**Films that contain hydrogen: calculated surface energy and minimum direct gap**

Here we give the surface energy and minimum direct gap for 11 films that contain hydrogen. These are calculated values, obtained with r2SCAN in the unnamed code.

```
crystal         crystal structure    film  surface energy (J/m²)  minimum direct gap (eV)
LaH3(110)                   Fm-3m   5.8 Å                   0.91                      1.4
RbGaSbH(11-20)               P3m1   6.5 Å                   0.39                      1.4
CaPbH4(100)                Pmn2_1   9.0 Å                   0.27                      1.5
InHO2(110)                 Pmn2_1  13.6 Å                   1.08                      2.2
HC2N3(110)                 Cmc2_1   3.9 Å                   0.31                      3.0
Cs2PtH3F3(110)               Fmm2   9.3 Å                   0.18                      3.0
NaHO(010)                  P2_1/m  11.8 Å                   0.51                      3.3
BaH2(010)                    Pnma  10.3 Å                   0.53                      3.4
MgH2(001)                  rutile   4.5 Å                   0.89                      3.9
NaH(110)                rock salt  10.2 Å                   0.53                      4.2
H4NF(10-10)                P6_3mc   7.5 Å                   0.20                      6.5
```

Knowing the surface energy of a crystal in this set tells us little about its minimum direct gap. Of all the crystals in the table, InHO2(110) has the highest surface energy (1.08 J/m²) and Cs2PtH3F3(110) has the lowest surface energy (0.18 J/m²).